### Table of calculated volume per atom and density: crystals of space group Cm

Listed below are the volume per atom and density of 15 crystals of space group Cm, as calculated with MACE-MPA-0 in MACE. The column of mean atomic masses is given by the formula of each crystal rather than by the calculations.

```
crystal       mean atomic mass (u)  volume per atom (Å³)  density (g/cm³)
Zr2Ta3NbN3                    95.6                14.347             11.1
Tl3AsSe2S                    125.4                31.163              6.7
Zn2CdTe2O                     85.7                23.924              6.0
Na3Ag3Au2Se4                  91.9                26.967              5.7
AlGaIn3As3N2                  69.4                20.613              5.6
ScGaIn2O6                     44.0                13.411              5.5
Cd4Se3S                       89.8                29.238              5.1
Nb2O5                         38.0                13.546              4.7
Ga2AsP                        61.3                22.297              4.6
Mg2Zn2SiGeO8                  29.1                11.335              4.3
YAlO3                         32.8                12.911              4.2
ScAlN2                        25.0                10.195              4.1
GaAl3As4                      56.3                23.586              4.0
Al5GaN6                       24.1                10.848              3.7
Al4GaAs2P3                    42.0                21.785              3.2
```

In most cases, the volume per atom is larger where the mean atomic mass is higher. One deviation is seen for Zr2Ta3NbN3 compared with GaAl3As4: the mean atomic mass is higher for Zr2Ta3NbN3 (95.6 u) than for GaAl3As4 (56.3 u), whereas the volume per atom of Zr2Ta3NbN3 (14.347 Å³) is smaller than that of GaAl3As4 (23.586 Å³). The volume per atom is largest for Tl3AsSe2S (31.163 Å³) and smallest for ScAlN2 (10.195 Å³).